The table holds effective electron mass and band gap for 6 crystals that contain zirconium. The values come from LDA calculations run in GPAW. All calculations use structures relaxed earlier with r2SCAN+D3(BJ). The formula alone determines the mean atomic mass given in the table.

\begin{tabular}{lrrrr}
\hline
crystal & structure & electron mass (mₑ) & band gap (eV) & mean atomic mass (u) \\
\hline
ZrHfSn2S8 & Pm & 0.7 & 0.83 & 63.63 \\
ZrSeS2 & Pm & 0.7 & 0.69 & 58.58 \\
ZrSeS & C2/m & 0.6 & 0.51 & 67.42 \\
ZrSn3S8 & P2/m & 0.5 & 0.41 & 58.65 \\
ZrPtSe2S2 & Pm & 0.4 & 0.39 & 84.73 \\
ZrHfSe3S & Cm & 0.4 & 0.33 & 89.78 \\
\hline
\end{tabular}

Crystals with a larger band gap mostly have a larger effective electron mass as well. Band gap ranges from 0.33 eV for ZrHfSe3S to 0.83 eV for ZrHfSn2S8.